We start with 10 crystals of space group C2/m that contain nitrogen. Their effective electron mass and volume per atom were calculated with r2SCAN+rVV10 in the unnamed plane-wave code, and the table shows the results.

\begin{tabular}{lrr}
\hline
crystal & electron mass (mₑ) & volume per atom (Å³) \\
\hline
AlB3N4 & 0.905 & 8.929 \\
Ba2SiN2Cl2 & 0.499 & 25.827 \\
Sr2SiN2Cl2 & 0.460 & 22.376 \\
Sc4InN5 & 0.416 & 11.557 \\
Sc6InN7 & 0.363 & 11.488 \\
Sc4GaN5 & 0.329 & 10.951 \\
Sc4BN5 & 0.310 & 10.387 \\
Sc6GaN7 & 0.294 & 11.055 \\
Sc6BN7 & 0.293 & 10.660 \\
AlIn6N7 & 0.119 & 11.955 \\
\hline
\end{tabular}

If you compare the effective electron mass with the volume per atom crystal by crystal, no clear trend appears. The volume per atom ranges from 8.929 Å³ for AlB3N4 up to 25.827 Å³ for Ba2SiN2Cl2. Averaged over the 6 crystals that contain scandium, the volume per atom is 11.016 Å³. For the remaining crystals the average is 17.272 Å³.